# A table of density and volume per atom for crystals that contain silicon

Using PBEsol in VASP 6.6.1, we calculated the density and volume per atom of 12 crystals that contain silicon, and the results are listed below. The column for mean atomic mass is taken from the formula of each crystal, not from the calculations.

```
crystal,structure,density (g/cm³),volume per atom (Å³),mean atomic mass (u)
Li4Mg2SiSn,Cmm2,2.677,17.30,27.90
NiPdSiGe,P2_1,7.920,13.93,66.46
TiPtSi2,P2_1/m,8.110,15.31,74.78
Zr2NbVSi4,Pmm2,5.715,15.93,54.83
ZrNbRu2Si2,Pm,8.146,15.03,73.74
Zr2Ta3Si2C3,R3m,9.694,14.00,81.75
CoPd3Si3Ge,Pm,7.909,14.04,66.88
MgZnSi2N4,P2_1,4.005,10.46,25.24
Lu2SiGeO7,Cm,6.505,13.06,51.15
BeSiCO,Pm,2.952,9.15,16.28
YAu2Si2,I4/mmm,9.948,17.99,107.80
BeSiCO,Pmm2,3.026,8.93,16.28
```

At the top end of the volume per atom range sits YAu2Si2 with 17.99 Å³, and at the bottom end sits BeSiCO (Pmm2) with 8.93 Å³. Crystals with a larger volume per atom tend to have a higher mean atomic mass as well, though there are exceptions. Counterexample: Li4Mg2SiSn, volume per atom 17.30 Å³, mean atomic mass 27.90 u, against Zr2Ta3Si2C3, volume per atom 14.00 Å³, mean atomic mass 81.75 u. The volume per atom is larger for Li4Mg2SiSn, the mean atomic mass lower. Splitting the table, the 3 entries that contain oxygen come out at a mean volume per atom of 10.38 Å³, compared with 14.89 Å³ for the remainder.